Below are the lattice parameter a and density of 19 crystals of space group R3 that contain selenium. None of these numbers are measured. They come from PBEsol calculations done in Quantum ESPRESSO.

```
crystal       a (Å)  density (g/cm³)
Cr2InCuSe6     6.42              6.3
Cr2GaCuSe6     6.35              6.1
ScCr2CuSe6     6.15              5.9
Cr2AlCuSe6     6.24              5.9
AlGaIn2Se6     6.67              5.8
AlGa2InSe6     6.57              5.7
ZnCd5Se6       7.36              5.6
Mg2HfGeSe6     6.65              5.6
ScAlGaInSe6    6.63              5.4
Sc2GaInSe6     6.72              5.3
ScAlGa2Se6     6.53              5.3
ScAl2InSe6     6.61              5.1
Mg2GeSnSe6     6.68              5.1
Al3GaSe6       6.42              5.0
Mg4SiGe3Se12   6.58              4.9
Mg2TiGeSe6     6.55              4.8
Mg2SiGeSe6     6.46              4.8
Li2ZrSeO6      5.05              4.7
Mg4Si3GeSe12   6.53              4.7
```

- Comparing the lattice parameter a with the density across the table, no obvious trend shows up.
- If you take only the 4 crystals that contain chromium, their mean density is 6.0 g/cm³. For the others it is 5.2 g/cm³.
- Compare Cr2InCuSe6 with Mg2SiGeSe6: the lattice parameter a is 6.42 Å versus 6.46 Å, nearly equal, but the density is 6.3 g/cm³ versus 4.8 g/cm³.